# Computed maximum gap near the Fermi level, change in volume per atom and distance to the site's neighbours of point defects in crystals that contain nitrogen

For each of 9 point defects in crystals that contain nitrogen, the table gives the maximum gap near the Fermi level, change in volume per atom and distance to the site's neighbours as calculated with PBE in the unnamed code.

| crystal | crystal structure | defect | max. gap near the Fermi level (eV) | change in volume (%) | mean distance to neighbours (Å) |
|---|---|---|---|---|---|
| ScGa2N3 | P6_3mc | 25% Cd | 0.43 | 5.92 | 2.22 |
| GaAlN2 | P3m1 | Sn-doped, cell of 32 atoms | 1.94 | 3.67 | 2.13 |
| AlGa5N6 | R3 | 16.7% O | 1.37 | 3.35 | 2.03 |
| Ti3Si3N8 | P-6 | Sb-doped, cell of 42 atoms | 1.49 | 2.90 | 2.07 |
| Si3N4 | P31c | C-doped, cell of 28 atoms | 3.32 | 1.32 | 1.82 |
| Al2InN3 | P3m1 | 25% Sn | 1.10 | 0.43 | 2.10 |
| Sc7InN8 | C2/m | Hf-doped, cell of 48 atoms | 0.40 | 0.08 | 2.22 |
| YSc3InN5 | R3m | O-doped, cell of 40 atoms | 0.56 | −0.24 | 2.33 |
| YGa2N3 | P3m1 | Al-doped, cell of 24 atoms | 1.31 | −0.80 | 1.97 |

At the top of the maximum gap near the Fermi level range is C-doped Si3N4 with 3.32 eV, and at the bottom is Hf-doped Sc7InN8 with 0.40 eV. Crystals with a larger distance to the site's neighbours mostly have a smaller maximum gap near the Fermi level.

Sn-doped GaAlN2 does not follow this: its distance to the site's neighbours is larger than that of Al-doped YGa2N3 (2.13 Å against 1.97 Å), yet its maximum gap near the Fermi level is larger (1.94 eV against 1.31 eV). For the crystals that contain scandium, 3 in all, the mean maximum gap near the Fermi level comes to 0.46 eV, against 1.75 eV for the remaining ones.